## Crystals that contain potassium, calculated volumes per atom

We calculated volumes per atom for 15 crystals that contain potassium with SevenNet-l3i5, using SevenNet. The table gives the results. The mean atomic mass column follows directly from each formula and was not calculated.

| crystal | structure | volume per atom (Å³) | mean atomic mass (u) |
|---|---|---|---|
| K2WBr6 | Fm-3m | 33.5 | 82.4 |
| K2WBr5Cl | I4mm | 32.8 | 77.4 |
| K2WBr3Cl3 | Fmm2 | 31.1 | 67.6 |
| K4CuAgP2 | C2/m | 27.9 | 48.7 |
| KFeSe2 | C2/c | 27.7 | 63.2 |
| KZnAs | P6_3/mmc | 27.5 | 59.8 |
| K2VAgS4 | Fddd | 27.3 | 45.7 |
| KInO2 | R-3m | 17.5 | 46.5 |
| KAlSiO4 | P6_3 | 15.0 | 22.6 |
| KLaZr2O6 | Fm-3m | 14.7 | 45.6 |
| K2TaNbO6 | I4mm | 13.4 | 44.8 |
| K2TaNbO6 | Fm-3m | 13.2 | 44.8 |
| KLiTa2O6 | Pmm2 | 13.0 | 50.4 |
| KNaTa2O6 | Pmm2 | 12.9 | 52.0 |
| KTi2BiO6 | Amm2 | 12.7 | 44.0 |

Crystals with a larger volume per atom mostly have a higher mean atomic mass. Against this tendency, KAlSiO4 has a larger volume per atom than KNaTa2O6 (15.0 Å³ against 12.9 Å³) and still a lower mean atomic mass (22.6 u against 52.0 u). Likewise, K2VAgS4 combines a larger volume per atom than KLiTa2O6 (27.3 Å³ versus 13.0 Å³) with a lower mean atomic mass (45.7 u versus 50.4 u). Not all of these crystals are necessarily possible to make. Calculations like these do not decide this, and some exist only on paper.